This table contains calculated values of the surface energy, mean nearest-neighbour distance, electron affinity and minimum direct gap for 20 films with (11-20) faces that contain selenium. The calculations were made with PBEsol in the unnamed code.

```
crystal             crystal structure    film  surface energy (J/m²)  mean nearest-neighbour distance (Å)  electron affinity (eV)  minimum direct gap (eV)
CuGeAsSe(11-20)                   R3m   3.9 Å                  0.465                                2.335                     4.3                    0.925
GaCdSbSe(11-20)                   R3m   6.5 Å                  0.442                                2.531                     4.3                    1.041
Zn2CdSe2S(11-20)                 P3m1   6.0 Å                  0.441                                2.365                     3.9                    1.853
Mg4TeSe3(11-20)                   R3m  10.8 Å                  0.432                                2.557                     3.5                    2.165
ZnSe(11-20)                       R3m   8.0 Å                  0.382                                2.384                     3.7                    2.041
ZnSnTeSe(11-20)                   R3m   6.1 Å                  0.381                                2.589                     4.3                    0.436
Zn2Cd3Se2S3(11-20)                R3m   8.1 Å                  0.358                                2.394                     4.2                    1.704
InCuSe2(11-20)                    R3m   8.2 Å                  0.348                                2.416                     4.5                    0.325
SnPb2Se3(11-20)                 P-3m1   8.5 Å                  0.347                                2.806                     3.7                    0.859
Cd5SeS4(11-20)                    R3m   4.2 Å                  0.341                                2.456                     3.9                    2.042
NaAuSe(11-20)                P6_3/mmc   6.6 Å                  0.324                                2.607                     3.9                    1.248
GeSnTeSe(11-20)                   R3m   8.4 Å                  0.317                                2.679                     4.1                    0.705
Mg2Zn3TeSe4(11-20)                R3m   4.1 Å                  0.286                                2.434                     3.4                    2.463
ZnCdSe2(11-20)                   P3m1   8.2 Å                  0.285                                2.449                     4.1                    1.767
Zn4TeSe2S(11-20)                 P3m1   8.0 Å                  0.285                                2.368                     3.6                    1.992
Zn4HgTe2Se3(11-20)                R3m   6.2 Å                  0.276                                2.477                     3.9                    1.522
BeCdHgSe3(11-20)                 P3m1   6.1 Å                  0.234                                2.394                     4.2                    1.491
Hg2SeS(11-20)                    P3m1   6.4 Å                  0.217                                2.524                     4.6                    1.037
ZnHg4Te4Se(11-20)                 R3m   4.5 Å                  0.151                                2.644                     3.7                    1.389
Hg5Te2Se2S(11-20)                 R3m   4.4 Å                  0.127                                2.597                     4.0                    1.192
```

A tendency is seen for the minimum direct gap to be smaller in crystals whose electron affinity is larger. An exception is Zn2Cd3Se2S3(11-20): its electron affinity is larger than that of SnPb2Se3(11-20) (4.2 eV against 3.7 eV), yet its minimum direct gap is larger (1.704 eV against 0.859 eV).

The largest minimum direct gap in the table is found for Mg2Zn3TeSe4(11-20) (2.463 eV), the smallest for InCuSe2(11-20) (0.325 eV). A mean minimum direct gap of 0.667 eV is found for the 3 crystals that contain tin, compared with 1.541 eV for the rest.